In the table that follows, 10 crystals that contain barium are listed together with their band gaps, as calculated with PBE in Elk. Relaxation of the crystal structures had been carried out with PBEsol before the present calculations were made. The column of mean atomic masses is derived from the formulae and does not depend on the calculations. The band gaps obtained with PBE usually fall below the measured values.

```
crystal      structure  mean atomic mass (u)  band gap (eV)
BaLi2Se2        I4/mmm                  61.8          1.644
Ba2ZrSnO6        Fm-3m                  58.1          4.101
BaRh2      cubic Laves                 114.4          0.000
BaGa2           P6/mmm                  92.3          0.000
BaPt2      cubic Laves                 175.8          0.000
Ba2LaTaO6          R-3                  69.1          3.779
BaS          rock salt                  84.7          2.174
Ba2HN             R-3m                  72.4          1.022
BaO           P6_3/mmc                  76.7          2.293
BaSi              Cmcm                  82.7          0.000
```

Averaged over the 3 crystals that contain oxygen, the band gap amounts to 3.391 eV. For the rest of the table the corresponding mean is 0.691 eV. As a rule, though not without exceptions, the crystals with the higher mean atomic masses are those with the smaller band gaps. An exception is provided by BaS and Ba2HN. The mean atomic mass is higher for BaS, at 84.7 u compared with 72.4 u, yet the band gap of BaS is larger, at 2.174 eV compared with 1.022 eV.